The table lists the density of states near the Fermi level and volume per atom of 17 crystals that contain nitrogen, calculated with r2SCAN in VASP. The mean atomic masses were not computed but derived from the formulas.

| crystal | structure | DOS within 0.2 eV of the Fermi level (states/eV per atom) | volume per atom (Å³) | mean atomic mass (u) |
|---|---|---|---|---|
| Al2AsN | P3m1 | 0.081 | 15.925 | 35.72 |
| CoN | zinc blende | 0.720 | 9.393 | 36.47 |
| Ti2N | rutile | 0.459 | 12.329 | 36.58 |
| AlAsPN | Pmm2 | 0.191 | 15.614 | 36.72 |
| Ti2NbN3 | Immm | 0.404 | 9.944 | 38.44 |
| Ga3BP2N2 | P3m1 | 0.069 | 14.209 | 38.74 |
| TiNbCN | P4/mmm | 0.356 | 10.434 | 41.70 |
| TiNbMo2N4 | Cm | 0.421 | 10.166 | 48.59 |
| ZrTi2TaN4 | C2/m | 0.401 | 10.468 | 52.99 |
| HfTiCrN3 | Imm2 | 0.301 | 10.174 | 53.40 |
| Zr4HfN5 | C2/m | 0.326 | 11.958 | 61.34 |
| HfTiSnN3 | I4mm | 0.343 | 11.697 | 64.51 |
| ZrHfTaNb2N5 | Imm2 | 0.362 | 11.152 | 70.65 |
| HfTiRu2N2 | Pm | 0.347 | 12.411 | 76.09 |
| Hf3SiCN3 | P4mm | 0.234 | 11.494 | 77.20 |
| Zr2Hf3N5 | R-3m | 0.319 | 11.732 | 78.80 |
| W3Mo2N5 | Cm | 0.496 | 10.210 | 81.35 |

The highest density of states near the Fermi level belongs to CoN with 0.720 states/eV per atom, the lowest density of states near the Fermi level to Ga3BP2N2 with 0.069 states/eV per atom. In general, the density of states near the Fermi level decreases as the volume per atom increases, though not in every case. Compare Ti2N and HfTiCrN3. With 12.329 Å³, the volume per atom of Ti2N is larger than the 10.174 Å³ of HfTiCrN3, yet its density of states near the Fermi level, 0.459 states/eV per atom, is higher than 0.301 states/eV per atom. The tendency likewise fails for HfTiRu2N2 and Hf3SiCN3. With 12.411 Å³ against 11.494 Å³, HfTiRu2N2 has the larger volume per atom, while its density of states near the Fermi level (0.347 states/eV per atom) is higher than that of Hf3SiCN3 (0.234 states/eV per atom).